**Table of minimum direct gaps for crystals that contain bromine**

The table lists the minimum direct gaps of 12 crystals that contain bromine, calculated with r2SCAN in GPAW. Before these calculations, all structures had been relaxed with rev-vdW-DF2. The mean atomic mass is taken from the formula rather than from the calculations.

```
crystal,structure,minimum direct gap (eV),mean atomic mass (u)
LuSBr,Pmmn,3.16,95.6
PbBr2,P6_3mc,2.91,122.3
PbBr2,CdI2 type,2.90,122.3
PbIBr,R3m,2.79,138.0
CdPb2Br6,P3m1,2.76,111.8
GeIBr,P3m1,2.41,93.1
GaSBr,Pmmn,1.77,60.6
SeBr,Aea2,1.55,79.4
Ga2AsBr,R3m,1.47,73.6
Ge2PBr,Pmn2_1,1.39,64.0
Ga2PBr,P-6m2,1.10,62.6
CuSn2SbBr8,P4mm,0.56,88.5
```

A larger minimum direct gap is, as a rule, accompanied by a higher mean atomic mass. GaSBr and CuSn2SbBr8 go against this tendency. The minimum direct gap of GaSBr is larger (1.77 eV against 0.56 eV), yet its mean atomic mass is lower: 60.6 u against 88.5 u. The same holds for LuSBr and PbIBr: although the minimum direct gap of LuSBr is larger, at 3.16 eV against 2.79 eV for PbIBr, the mean atomic mass of LuSBr is lower, at 95.6 u against 138.0 u. At 3.16 eV, the minimum direct gap of LuSBr is the largest in the table. The smallest is that of CuSn2SbBr8, at 0.56 eV.